Calculated values of defect formation energy and outward shift of the neighbours for 8 point defects in crystals that contain yttrium are collected in the table. All calculations used PET-OMAD-S and were run in UPET.

| crystal | crystal structure | defect | defect formation energy (eV) | mean outward shift of neighbours (Å) |
|---|---|---|---|---|
| LaYAl6 | P-6m2 | Al vacancy (site 1 of 2), cell of 47 atoms | 1.08 | -0.03 |
| NaYPd10 | P6/mmm | Pd vacancy (12-fold site), cell of 35 atoms | 1.09 | -0.04 |
| YIr2 | cubic Laves | Ir-on-Y antisite, cell of 24 atoms | 1.23 | -0.07 |
| YPtSb | half-Heusler | Pt vacancy, cell of 23 atoms | 1.60 | -0.06 |
| YTi2Ga4 | I4/mmm | Ga vacancy, cell of 27 atoms | 2.14 | -0.02 |
| YB6 | Pm-3m | Y vacancy, cell of 27 atoms | 3.33 | -0.01 |
| YZrCl2 | – | Cl vacancy (next to 3 Y), sheet, cell of 35 atoms | 3.40 | 0.05 |
| YIn3N4 | Pm-3m | Y vacancy, cell of 31 atoms | 9.57 | 0.06 |

The lowest defect formation energy, 1.08 eV, belongs to the Al vacancy in LaYAl6, and the highest, 9.57 eV, to the Y vacancy in YIn3N4. Crystals with a higher defect formation energy tend to have a larger outward shift of the neighbours as well. Compared with the Al vacancy in LaYAl6, the Ir-on-Y antisite in YIr2 has a higher defect formation energy (1.23 eV against 1.08 eV) but a smaller outward shift of the neighbours (-0.07 Å against -0.03 Å), contrary to the trend.

The defects are neutral, and their energies refer to atoms exchanged with the pure elements.